The table below lists the outward shift of the neighbours and maximum shift of a host atom of 12 oxygen vacancies, all calculated with PBEsol in Quantum ESPRESSO.

| crystal | crystal structure | defect | mean outward shift of neighbours (Å) | max. shift of a host atom (Å) |
|---|---|---|---|---|
| SrSiO3 | cubic perovskite | O vacancy, cell of 39 atoms | 0.03 | 0.030 |
| NaVO2 | R-3m | O vacancy, +1.5% biaxial strain in the (001) plane, cell of 35 atoms | -0.06 | 0.067 |
| HfSO | P2_13 | O vacancy, cell of 23 atoms | 0.01 | 0.074 |
| MgSiO3 | C2/m | O vacancy (next to 1 Mg and 2 Si), cell of 29 atoms | -0.04 | 0.112 |
| Ba2SrTi3O9 | Amm2 | O vacancy (site 5 of 5), cell of 29 atoms | 0.07 | 0.129 |
| PbTiO3 | P4mm | O vacancy (next to 2 Ti), cell of 29 atoms | 0.12 | 0.175 |
| IrO2 | P4_2/mnm | O vacancy, cell of 23 atoms | -0.13 | 0.209 |
| MgZnCd2O4 | P3m1 | O vacancy (next to 4 Cd), cell of 31 atoms | -0.26 | 0.270 |
| Sr2HfSnO6 | I4/m | O vacancy (4-fold site), cell of 29 atoms | -0.10 | 0.318 |
| ZrSiO4 | Imm2 | O vacancy (site 2 of 4), cell of 35 atoms | -0.34 | 0.343 |
| In2MoO6 | P-31m | O vacancy, cell of 26 atoms | -0.25 | 0.630 |
| WMoPb2O8 | I-4 | O vacancy (next to 1 W), cell of 23 atoms | -0.17 | 0.664 |

The largest outward shift of the neighbours in the table belongs to the O vacancy in PbTiO3 (0.12 Å), the smallest outward shift of the neighbours to the O vacancy in ZrSiO4 (-0.34 Å). There is a rough trend that the maximum shift of a host atom is smaller where the outward shift of the neighbours is larger. The trend breaks for the O vacancy in PbTiO3 and the O vacancy in NaVO2. The O vacancy in PbTiO3 has an outward shift of the neighbours of 0.12 Å and the O vacancy in NaVO2 one of -0.06 Å, yet the maximum shift of a host atom is 0.175 Å for the O vacancy in PbTiO3 and 0.067 Å for the O vacancy in NaVO2, so larger for the O vacancy in PbTiO3. If we split the table, the 3 crystals that contain strontium average 0.00 Å in outward shift of the neighbours, and the remaining ones -0.12 Å.